## Band gap, ionisation energy and electron affinity of single layers from calculation

For this numerical experiment the band gap, ionisation energy and electron affinity of 10 single layers were calculated with PBE+D4, using VASP, and the results are collected in the following table. The crystal structures were taken from an earlier relaxation with PBE+D3(BJ).

| crystal | band gap (eV) | ionisation energy (eV) | electron affinity (eV) |
|---|---|---|---|
| Bi2Te2Se | 0.91 | 5.3 | 4.44 |
| BiSb3Te4Se2 | 0.70 | 5.0 | 4.29 |
| BiSbTe3 | 0.89 | 5.1 | 4.23 |
| BiBr3 | 2.98 | 7.2 | 4.18 |
| Sb2Te3 | 0.75 | 4.9 | 4.15 |
| CuTe2Cl | 0.86 | 5.0 | 4.14 |
| BiSbS2I2 | 1.62 | 5.6 | 3.93 |
| GaTe | 1.52 | 5.3 | 3.79 |
| P2Se3 | 1.81 | 5.4 | 3.63 |
| AlBr3 | 4.01 | 7.0 | 3.00 |

Crystals with a larger band gap tend to have a higher ionisation energy as well, although the trend is not strict. Not all crystals follow the trend, as Sb2Te3 and BiSb3Te4Se2 show. The band gap is larger for Sb2Te3 (0.75 eV versus 0.70 eV), but the ionisation energy of Sb2Te3, 4.9 eV, is lower than that of BiSb3Te4Se2, 5.0 eV. The 6 crystals that contain tellurium have a mean band gap of 0.94 eV, while the remaining crystals average 2.60 eV.